## Calculated mean nearest-neighbour distance and work function of films with (110) faces

Listed below are 12 films with (110) faces together with their mean nearest-neighbour distance and work function, as calculated with PBE in GPAW.

| crystal | crystal structure | film | mean nearest-neighbour distance (Å) | work function (eV) |
|---|---|---|---|---|
| AuPt(110) | P4/mmm | 10.1 Å | 2.8225 | 5.554 |
| SrB6(110) | Pm-3m | 8.9 Å | 1.8747 | 4.822 |
| NiSi2(110) | fluorite | 9.6 Å | 2.3270 | 4.756 |
| GaCo(110) | CsCl type | 4.1 Å | 2.5263 | 4.724 |
| MnGa(110) | P4/mmm | 15.3 Å | 2.6319 | 4.548 |
| TaAlNiRu(110) | P4mm | 6.4 Å | 2.5549 | 4.480 |
| NbMo(110) | CsCl type | 11.4 Å | 2.7448 | 4.439 |
| In(110) | bcc | 16.2 Å | 3.2850 | 3.908 |
| TiTaV3(110) | – | 8 Å, Ti at the surface | 2.5327 | 3.692 |
| Li2Lu3AuSn3(110) | – | 7 Å, Li at the surface | 2.7907 | 3.040 |
| HfNbCN(110) | P4/mmm | 4.5 Å | 2.1591 | 2.881 |
| LaC2(110) | I4/mmm | 11.2 Å | 1.7448 | 2.388 |

Knowing the mean nearest-neighbour distance of a crystal here tells us little about its work function, since the two do not appear to be related in any clear way. The work function spans a range from 2.388 eV for LaC2(110) to 5.554 eV for AuPt(110).